**Table of distance to the site's neighbours and maximum atomic spin moment for silicon-doped crystals**

Each row gives one of 12 silicon-doped crystals, with the distance to the site's neighbours and maximum atomic spin moment calculated with PBE in the unnamed code.

| crystal | crystal structure | defect | mean distance to neighbours (Å) | max. spin moment of an atom (μB) |
|---|---|---|---|---|
| Mg2As2O7 | C2/m | Si-doped, cell of 33 atoms | 1.64 | 0.320 |
| Mg3BN3 | P6_3/mmc | Si-doped, cell of 56 atoms | 1.65 | 0.113 |
| K2Al2Sb2O7 | P-3m1 | Si-doped, cell of 26 atoms | 1.67 | 0.087 |
| VCr2AlO6 | R3 | Si-doped, cell of 40 atoms | 1.84 | 2.480 |
| Ti4Bi2O11 | C2/m | Si-doped, cell of 34 atoms | 2.23 | 0.104 |
| AlN | zinc blende | Si-doped, cell of 54 atoms | 2.23 | 0.184 |
| NaGe2N3 | Cmc2_1 | Si-doped, cell of 36 atoms | 2.29 | 0.218 |
| Sr6AlGaN6 | P-6 | Si-doped, cell of 28 atoms | 2.34 | 0.183 |
| InAlN2 | Cm | Si-doped, cell of 36 atoms | 2.36 | 0.198 |
| CeCu2Ge2 | I4/mmm | Si-doped, cell of 25 atoms | 2.39 | 0.597 |
| Al3GaIn2N6 | P3m1 | Si-doped, cell of 36 atoms | 2.42 | 0.220 |
| Sc4AlInN6 | C2 | Si-doped, cell of 48 atoms | 2.51 | 0.174 |

Across these crystals, the maximum atomic spin moment gives no clear guide to the distance to the site's neighbours.